# Density and minimum direct gap of crystals that contain rubidium

We calculated the density and minimum direct gap of 11 crystals that contain rubidium with optB88-vdW in CP2K 2026.2. The table gives the values.

| crystal | density (g/cm³) | minimum direct gap (eV) |
|---|---|---|
| RbScO2 (R-3m) | 4.56 | 3.60 |
| CsRbIBr (P4/mmm) | 3.52 | 3.74 |
| RbBiS2 (R-3m) | 5.03 | 1.69 |
| RbAg2PS4 (I-42m) | 4.04 | 1.76 |
| CsRbHf2Cu2N4 (I-42m) | 6.58 | 0.84 |
| Rb2O (antifluorite) | 3.98 | 2.21 |
| RbBr (rock salt) | 3.36 | 4.16 |
| Rb2PtC2 (P-3m1) | 4.88 | 1.09 |
| RbYO2 (R-3m) | 4.99 | 3.74 |
| CsRbNaYCl6 (F-43m) | 2.98 | 5.09 |
| RbLuO2 (R-3m) | 7.42 | 3.48 |

On the whole, the density was lower where the minimum direct gap was larger, although the tendency was not strict. Comparing RbLuO2 with Rb2PtC2 went against the tendency: the minimum direct gap of RbLuO2 was larger (3.48 eV against 1.09 eV), yet its density was higher (7.42 g/cm³ against 4.88 g/cm³). RbYO2 and Rb2O were a further exception: RbYO2 had the larger minimum direct gap of the two (3.74 eV against 2.21 eV), yet its density was higher than that of Rb2O (4.99 g/cm³ against 3.98 g/cm³). The density ranged from 2.98 g/cm³ for CsRbNaYCl6 to 7.42 g/cm³ for RbLuO2, so these two crystals had the lowest and the highest density in the set.